Elemental crystals: minimum direct gap and mean nearest-neighbour distance

Below, 7 elemental crystals are listed together with their minimum direct gap and mean nearest-neighbour distance. All values were obtained from calculations with AM05 in VASP.

\begin{tabular}{lrrr}
\hline
crystal & structure & minimum direct gap (eV) & mean nearest-neighbour distance (Å) \\
\hline
C & R-3 & 4.72 & 1.49 \\
C & P6\_3/mmc & 5.24 & 1.54 \\
C & diamond & 5.55 & 1.54 \\
B & R-3m & 1.67 & 1.72 \\
Si & P6\_3/mmc & 1.24 & 2.35 \\
Si & diamond & 2.50 & 2.35 \\
Ge & P4\_32\_12 & 0.40 & 2.49 \\
\hline
\end{tabular}

Among the crystals listed, Ge has the largest mean nearest-neighbour distance, at 2.49 Å, and C (R-3) the smallest, at 1.49 Å. Crystals with a larger minimum direct gap tend to have a smaller mean nearest-neighbour distance. An exception is formed by C (diamond) and C (R-3): C (diamond) has the larger minimum direct gap (5.55 eV against 4.72 eV), yet its mean nearest-neighbour distance is larger (1.54 Å against 1.49 Å).